# Computed lattice parameter a and minimum optical phonon frequency of selected crystals of space group I-42d that contain phosphorus

The data set contains 9 crystals of space group I-42d that contain phosphorus. For each, the lattice parameter a and minimum optical phonon frequency were calculated with PET-MAD-S 1.6, using UPET.

```
crystal  a (Å)  min. optical phonon at Γ (cm⁻¹)
GeSnP2   6.561                             43.1
SiPbP2   6.651                             42.2
CuSiP2   5.259                            114.7
AgPN2    4.893                             85.4
ZnSiP2   5.375                            106.7
SiSnP2   6.485                             43.1
GePbP2   6.741                             38.2
ZnSnP2   5.654                             87.1
In2AsP   6.004                             60.4
```

Values of the lattice parameter a lie between 4.893 Å, for AgPN2, and 6.741 Å, for GePbP2. Across the table, the lattice parameter a mostly falls as the minimum optical phonon frequency rises, though not in every case. ZnSiP2 and AgPN2 run against the tendency: with a minimum optical phonon frequency of 106.7 cm⁻¹ against 85.4 cm⁻¹, ZnSiP2 has the higher minimum optical phonon frequency, whereas its lattice parameter a, 5.375 Å against 4.893 Å, is larger.